## Computed density, mean nearest-neighbour distance and band gap across crystals of space group P-4m2

Using VASP with HSE06, the density, mean nearest-neighbour distance and band gap were calculated for 13 crystals of space group P-4m2, and the table below gives the values. As for the mean atomic mass, it follows from the formula rather than from the calculations.

| crystal | density (g/cm³) | mean nearest-neighbour distance (Å) | mean atomic mass (u) | band gap (eV) |
|---|---|---|---|---|
| In3CuP2Te2 | 5.38 | 2.5796 | 90.6 | 0.81 |
| GaAgSe2 | 5.57 | 2.4917 | 83.9 | 0.94 |
| Ga3CuP2Te2 | 5.17 | 2.4574 | 73.7 | 1.18 |
| B2SbP | 5.00 | 2.0663 | 43.6 | 1.21 |
| Zn3HgSe4 | 6.01 | 2.4974 | 89.1 | 1.47 |
| MnCdTe2 | 5.15 | 2.7898 | 105.6 | 1.60 |
| MgCdTe2 | 4.72 | 2.8074 | 98.0 | 2.30 |
| Al3CuAs2S2 | 3.60 | 2.3607 | 44.8 | 2.32 |
| MgCdSe2 | 4.43 | 2.5980 | 73.7 | 2.45 |
| MgZn3Se4 | 4.66 | 2.4847 | 67.0 | 2.60 |
| MgCdS2 | 3.47 | 2.4770 | 50.2 | 3.16 |
| AlB2N3 | 3.49 | 1.6569 | 15.1 | 3.55 |
| Si3SnO8 | 2.38 | 1.6271 | 27.6 | 5.58 |

Of all the entries, MgCdTe2 reaches the largest mean nearest-neighbour distance and Si3SnO8 the smallest mean nearest-neighbour distance, at 2.8074 Å and 1.6271 Å respectively. On the whole, a larger mean nearest-neighbour distance goes with a higher mean atomic mass in this table.

MgCdSe2 and Zn3HgSe4 run against this tendency: the mean nearest-neighbour distance of MgCdSe2 is larger (2.5980 Å against 2.4974 Å), yet its mean atomic mass is lower (73.7 u against 89.1 u). Along the series MgCdS2 2.4770 Å, MgCdSe2 2.5980 Å, MgCdTe2 2.8074 Å, in which one element moves down its group, the mean nearest-neighbour distance rises at each step. Zn3HgSe4 and MgCdS2 have nearly the same mean nearest-neighbour distance, 2.4974 Å and 2.4770 Å, but clearly different mean atomic mass, 89.1 u and 50.2 u.

Whether all of these crystals can actually be made is not shown by calculations of this kind, and some of them exist only on paper.